Calculations with PBE in VASP 6.6.1 provided the surface energy and density of states near the Fermi level of the 9 films that contain silicon listed here.

| crystal | crystal structure | film | surface energy (J/m²) | DOS within 0.2 eV of the Fermi level (states/eV per atom) |
|---|---|---|---|---|
| WSi2(110) | I4/mmm | 6.9 Å | 2.3 | 0.717 |
| MoSi2(110) | I4/mmm | 6.8 Å | 2.1 | 0.547 |
| TaWSi4(100) | Cmmm | 4.6 Å | 2.1 | 0.873 |
| Si2C(100) | Imm2 | 4.8 Å | 1.8 | 0.520 |
| Ni3PdSiGe(010) | P2_1/m | 5.6 Å | 1.6 | 0.623 |
| TiTaSiGe(100) | Pmn2_1 | 5.2 Å | 1.6 | 0.903 |
| TaSi2SnC2(11-20) | P3m1 | 4.7 Å | 1.6 | 0.481 |
| LaPd2Si2(100) | I4/mmm | 4.3 Å | 1.3 | 0.769 |
| Ti2SiGe(100) | C2/m | 4.4 Å | 0.9 | 0.528 |

TiTaSiGe(100) shows the highest density of states near the Fermi level in the table, 0.903 states/eV per atom, while TaSi2SnC2(11-20) shows the lowest, 0.481 states/eV per atom. A plot of the density of states near the Fermi level against the surface energy would show no clear trend for this set.